For 9 crystals that contain sodium, band gap, formation energy, effective hole mass and mean nearest-neighbour distance were computed with VASP at the r2SCAN+D3(BJ) level and are collected below.

```
crystal	band gap (eV)	formation energy (eV/atom)	hole mass (mₑ)	mean nearest-neighbour distance (Å)
Na4SrTe2F2 (P4/mmm)	0.899	-1.8241	1.0	2.6109
Na2La2BiCl5 (I4/mmm)	0.303	-1.9655	0.2	2.8934
NaSrIn3P4 (P-43m)	0.716	-0.4183	0.3	2.6412
Na2CaH2Cl2 (P4/mmm)	3.143	-1.3011	1.1	2.5148
Na2CdCl2F2 (P4/mmm)	3.789	-2.1305	1.1	2.4724
NaLiSi4N6 (Cm)	5.389	-1.3725	2.2	1.7890
K3NaTeSeO6 (P3)	4.344	-1.6798	2.0	2.0725
NaSbP2Se6 (C2)	1.427	-0.4041	1.1	2.3320
K3NaSe2O6 (P-3)	4.818	-1.6616	2.1	2.0244
```

The largest mean nearest-neighbour distance in the table belongs to Na2La2BiCl5 (2.8934 Å), the smallest to NaLiSi4N6 (1.7890 Å). The data show a tendency for effective hole mass to be smaller where mean nearest-neighbour distance is larger.

No conclusion on whether these crystals can be made follows from the calculations, and some have never been made.